This entry covers 8 crystals with the wurtzite structure. Their band gaps come from PBEsol+D3(BJ) calculations run in GPAW. Each crystal structure had first been relaxed with PBEsol, and these calculations build on that. Keep in mind that the mean atomic mass comes straight from the formula, not from the calculations.

```
crystal  mean atomic mass (u)  band gap (eV)
InN                     64.41            0.0
ZnTe                    96.49            1.3
AlAs                    50.95            1.7
GaN                     41.87            2.0
ZnS                     48.72            2.1
MgO                     20.15            3.3
AlN                     20.49            4.1
BeO                     12.51            7.4
```

As a rule, the mean atomic mass goes down as the band gap goes up, though not in every case. ZnTe and InN go against this: ZnTe has a band gap of 1.3 eV and InN one of 0.0 eV, but the mean atomic mass is 96.49 u for ZnTe and 64.41 u for InN, so that of ZnTe is higher.

The largest band gap belongs to BeO, and the smallest to InN. In the series AlN 4.1 eV, GaN 2.0 eV, InN 0.0 eV, only one element changes, moving down its group, and the band gap goes down at every step.